Band gaps of crystals with the zinc-blende structure

Calculated data: band gaps of 6 crystals with the zinc-blende structure. Method: PBE+D3(BJ). Program: GPAW. Before these calculations, all structures had been relaxed with PBEsol. The column for mean atomic mass is not computed. It is taken from the chemical formula.

```json
[
  {"crystal": "CdTe", "band gap (eV)": 0.755, "mean atomic mass (u)": 120.00},
  {"crystal": "InAs", "band gap (eV)": 0.000, "mean atomic mass (u)": 94.87},
  {"crystal": "InN", "band gap (eV)": 0.000, "mean atomic mass (u)": 64.41},
  {"crystal": "GaN", "band gap (eV)": 1.837, "mean atomic mass (u)": 41.87},
  {"crystal": "AlN", "band gap (eV)": 3.249, "mean atomic mass (u)": 20.49},
  {"crystal": "BN", "band gap (eV)": 4.518, "mean atomic mass (u)": 12.41}
]
```

A higher mean atomic mass mostly goes with a smaller band gap in this table. CdTe goes against this: its mean atomic mass is higher than that of InN (120.00 u against 64.41 u), yet its band gap is larger (0.755 eV against 0.000 eV). The series BN 4.518 eV, AlN 3.249 eV, GaN 1.837 eV, InN 0.000 eV replaces one element by the next one down its group. The band gap decreases every time.